# A table of formation energy, mean nearest-neighbour distance and density for crystals that contain copper

For this exercise we take 13 crystals that contain copper and tabulate their formation energy, mean nearest-neighbour distance and density, values that were calculated with r2SCAN using VASP 6.6.1.

| crystal | structure | formation energy (eV/atom) | mean nearest-neighbour distance (Å) | density (g/cm³) |
|---|---|---|---|---|
| InCuSeS | I2_12_12_1 | −0.60 | 2.39 | 5.26 |
| VCu3Se4 | P-43m | −0.58 | 2.37 | 5.30 |
| Cu2HgGeS4 | Ama2 | −0.28 | 2.30 | 5.40 |
| Cu2ZnSnSe4 | I-4 | −0.48 | 2.44 | 5.63 |
| Cu2Ag4AsPSe8 | C2 | −0.15 | 2.40 | 5.65 |
| InCuO | Cmme | −0.56 | 2.00 | 6.04 |
| LiCu3O2 | Pn-3m | −0.46 | 2.17 | 6.05 |
| HfZnCu2Se4 | I-4 | −0.76 | 2.44 | 6.22 |
| CuAgHgGeTe4 | Ama2 | −0.08 | 2.62 | 6.47 |
| Al3NiCuRh | Amm2 | −0.70 | 2.51 | 6.69 |
| Al6Cu5Pt | Pmmm | −0.34 | 2.57 | 7.07 |
| CuAg5Sn6 | R-3 | 0.09 | 2.74 | 8.10 |
| InCuAu2 | P-6m2 | 0.03 | 2.75 | 13.53 |

- The mean nearest-neighbour distance ranges from 2.00 Å for InCuO up to 2.75 Å for InCuAu2.
- As a rule, though not without exceptions, a larger mean nearest-neighbour distance goes together with a higher density in this table.
- One exception is InCuSeS compared with InCuO. Its mean nearest-neighbour distance of 2.39 Å exceeds the 2.00 Å of InCuO, while its density of 5.26 g/cm³ is lower than the 6.04 g/cm³ of InCuO.
- Although the mean nearest-neighbour distance of CuAg5Sn6 (2.74 Å) is close to that of InCuAu2 (2.75 Å), the two crystals differ clearly in density, with 8.10 g/cm³ and 13.53 g/cm³.

Whether every crystal in the list can be made is not something these calculations reveal, and some of them exist only on paper.